Calculations with r2SCAN in the unnamed plane-wave code give the product of resistivity and mean free path, Drude plasma energy and density listed below for 9 crystals of space group P4/mmm.

```
crystal  resistivity × mean free path (×10⁻¹⁶ Ω m²)  Drude plasma energy (eV)  density (g/cm³)
Ru4SiGe                                         5.4                      6.92            9.284
AlRu2Si                                         9.5                      6.67            8.398
TaCo2Rh                                        10.8                      4.63           13.174
Zn2CdCu                                        11.1                      8.32            8.524
ZnNiCu2                                        11.4                      5.98            9.061
TaAl                                           11.9                      5.67           10.425
HfNbGe2                                        13.3                      4.36            9.159
CoAuSn4                                        15.4                      4.94            9.132
HfTiSi2                                        42.3                      2.20            6.548
```

Crystals with a higher Drude plasma energy tend to have a smaller product of resistivity and mean free path. An exception is found in Zn2CdCu and AlRu2Si: although the Drude plasma energy of Zn2CdCu is higher (8.32 eV against 6.67 eV), its product of resistivity and mean free path is larger than that of AlRu2Si (11.1 ×10⁻¹⁶ Ω m² against 9.5 ×10⁻¹⁶ Ω m²). Among these crystals, the product of resistivity and mean free path of HfTiSi2 is the largest, at 42.3 ×10⁻¹⁶ Ω m². That of Ru4SiGe is the smallest, at 5.4 ×10⁻¹⁶ Ω m².